# Calculated minimum direct gap and elastic constant C33 of crystals that contain scandium

Calculations with HSE06 in the unnamed code gave the minimum direct gap and elastic constant C33 of the 8 crystals that contain scandium shown below.

```
crystal    structure  minimum direct gap (eV)  C33 (GPa)
CuScO2          R-3m                     3.68      385.0
Ca2ScBiO6        R-3                     4.27      167.2
Sc4GaN5         R-3m                     2.47      465.0
YScCO         P6_3mc                     2.16      246.1
ScAuO2          R-3m                     2.95      383.1
ScAgO2          R-3m                     4.16      347.8
ScAgS2          P3m1                     3.07      119.9
ScSiO           R-3m                     1.51      195.5
```

The highest elastic constant C33 in the table belongs to Sc4GaN5 (465.0 GPa), the lowest to ScAgS2 (119.9 GPa). Sorting by elastic constant C33 gives no consistent order in minimum direct gap.